SIESTA 5.4.2 calculations with BLYP gave the minimum direct gap and electron affinity of the 9 films with (100) faces set out in the table. These runs used structures relaxed previously with PBE.

| crystal | crystal structure | film | minimum direct gap (eV) | electron affinity (eV) |
|---|---|---|---|---|
| Sc2GeTe3Se(100) | Imm2 | 8.7 Å | 0.6 | 3.81 |
| TiSiO4(100) | Cmmm | 9.4 Å | 0.6 | 6.57 |
| As2Te3(100) | C2/m | 20.9 Å | 0.7 | 3.85 |
| Ga3SbAs2(100) | I-4m2 | 4.2 Å | 1.0 | 3.52 |
| Ga2InAsP2(100) | Imm2 | 6.1 Å | 1.0 | 4.16 |
| ScSnSe2I(100) | I-4m2 | 9.0 Å | 1.4 | 3.95 |
| Ga5Sb2As2P(100) | Imm2 | 4.2 Å | 1.6 | 3.38 |
| Si5Ge(100) | I-4m2 | 3.9 Å, H-capped | 2.3 | 2.59 |
| Al2O3(100) | C2/m | 17.4 Å | 4.7 | 2.21 |

Where the electron affinity is larger, the minimum direct gap is mostly smaller, though not in every case. Compare Ga2InAsP2(100) and Sc2GeTe3Se(100). Although Ga2InAsP2(100) has the larger electron affinity (4.16 eV, with 3.81 eV for Sc2GeTe3Se(100)), its minimum direct gap is larger, at 1.0 eV against 0.6 eV.